# Young's modulus, bulk modulus and maximum zone-centre phonon frequency without LO shift of crystals that contain oxygen

Here we compare 11 crystals that contain oxygen by their Young's modulus, bulk modulus and maximum zone-centre phonon frequency without LO shift. All values come from calculations with PET-OMat-S in UPET 0.3.1.

\begin{tabular}{lrrrr}
\hline
crystal & structure & Young's modulus (GPa) & bulk modulus (GPa) & max. phonon at Γ, no LO shift (cm⁻¹) \\
\hline
Cu2PbO3 & Cmmm & 99.6 & 99 & 547.07 \\
LiCo2O4 & spinel & 146.6 & 124 & 610.58 \\
Cr2TlBiO6 & Pmm2 & 90.3 & 64 & 617.64 \\
LaAlO3 & cubic perovskite & 310.9 & 192 & 645.32 \\
Li2FeO3 & Cmc2\_1 & 59.5 & 65 & 653.77 \\
MnGa2O4 & spinel & 130.8 & 157 & 661.65 \\
NaLaVO4 & I4mm & 140.9 & 122 & 685.09 \\
Ba2TiSnO6 & Fm-3m & 222.6 & 145 & 709.53 \\
Sr3Mn2O8 & R-3m & 85.0 & 78 & 842.78 \\
Ta2ZnO6 & P4\_2/mnm & 210.0 & 182 & 853.31 \\
HfSiO4 & F-43m & 61.0 & 108 & 1060.82 \\
\hline
\end{tabular}

The bulk modulus does not follow the maximum zone-centre phonon frequency without LO shift in any clear way here. Compare Sr3Mn2O8 and Ta2ZnO6: the maximum zone-centre phonon frequency without LO shift is 842.78 cm⁻¹ and 853.31 cm⁻¹, nearly equal, while the bulk modulus is 78 GPa and 182 GPa.